**Crystals that contain phosphorus: formation energy and Young's modulus**

The table below lists formation energy and Young's modulus for 8 crystals that contain phosphorus, all calculated at the PET-OMat-S level with UPET 0.3.1.

| crystal | structure | formation energy (eV/atom) | Young's modulus (GPa) |
|---|---|---|---|
| Ca2SnPI3 | P4/mmm | −1.06 | 42.61 |
| ZrHfNiP | P2_1/m | −0.99 | 221.70 |
| Y3ZnTlAs3P | R3m | −0.78 | 25.50 |
| NaSrP | P4/nmm | −0.64 | 29.54 |
| Al3Ga2AsP4 | R3m | −0.52 | 115.95 |
| Ga2InSbP2 | I-4m2 | −0.22 | 83.51 |
| In4B4AsP3N4 | P3m1 | −0.14 | 175.93 |
| In4AsP2N | R3m | −0.03 | 75.18 |

No clear connection between Young's modulus and formation energy appears in these results. For the rest of the table the mean formation energy is −0.80 eV/atom, whereas the 3 crystals that contain indium average −0.13 eV/atom. At −0.03 eV/atom, the formation energy of In4AsP2N is the highest in the set, while Ca2SnPI3 comes lowest with −1.06 eV/atom.